Worked example: band gaps of crystals that contain nitrogen

For this exercise, 9 crystals that contain nitrogen were calculated with HSE06 in VASP, and the table gives their band gaps. The atomic positions and cell shapes come from an earlier relaxation with PBEsol. The mean atomic mass is taken from the formula, not computed in the calculations.

| crystal | band gap (eV) | mean atomic mass (u) |
|---|---|---|
| AlNO4 (P2_1) | 7.53 | 17.5 |
| AlB3P2N2 (P3m1) | 1.46 | 18.7 |
| LiFeN (P6_3mc) | 0.93 | 25.6 |
| YAl3N4 (P3m1) | 3.47 | 28.2 |
| Y2Sc2AlGaN6 (C2) | 1.84 | 37.4 |
| HfSiGeN4 (P2_1/m) | 3.42 | 47.9 |
| ZnSnN2 (P3m1) | 0.00 | 53.0 |
| YIn4Sb3N8 (P3m1) | 0.00 | 64.1 |
| TaW2N3 (R32) | 0.00 | 98.4 |

On the whole, the band gap decreases as the mean atomic mass increases. Not every pair follows this. Although HfSiGeN4 has a higher mean atomic mass than LiFeN (47.9 u against 25.6 u), its band gap is larger (3.42 eV against 0.93 eV). Of the crystals in the table, 4 contain aluminium. Their mean band gap is 3.58 eV, compared with 0.87 eV for all the others.